**Computed Fermi velocities for crystals of two elements**

For 14 crystals of two elements I have computed the Fermi velocities with r2SCAN+D4, using VASP 6.6.1. The results are collected in the table below. The atomic positions and cell shapes are those obtained by an earlier relaxation with PBE. The mean atomic mass is derived from the formula of each crystal and not from the calculations.

```
crystal    structure  mean Fermi velocity (×10⁵ m/s)  mean atomic mass (u)
Si3C            P3m1                           4.858                  24.1
Ca2N            R-3m                           5.139                  31.4
AlIn       rock salt                          13.543                  70.9
AlIn            Cmcm                           6.072                  70.9
AlIn          P4/mmm                          15.066                  70.9
NaSb     zinc blende                           3.000                  72.4
BaCu       CsCl type                           5.410                 100.4
InAg3     Cu3Au type                          12.815                 109.6
MgAu       CsCl type                          14.008                 110.6
CdTe       rock salt                           5.013                 120.0
CuAu          P4/mmm                          11.922                 130.3
CuAu2          P-3m1                          12.044                 152.5
HgTe        P6_3/mmc                           2.597                 164.1
AuBi2       fluorite                          13.159                 205.0
```

I have looked for a pattern linking Fermi velocity and mean atomic mass in these data and found none that is clear. The 4 crystals that contain gold have a mean Fermi velocity of 12.783 ×10⁵ m/s, the others one of 7.351 ×10⁵ m/s. Of the crystals in the table, AlIn (P4/mmm) has the highest Fermi velocity, 15.066 ×10⁵ m/s, and HgTe the lowest, 2.597 ×10⁵ m/s.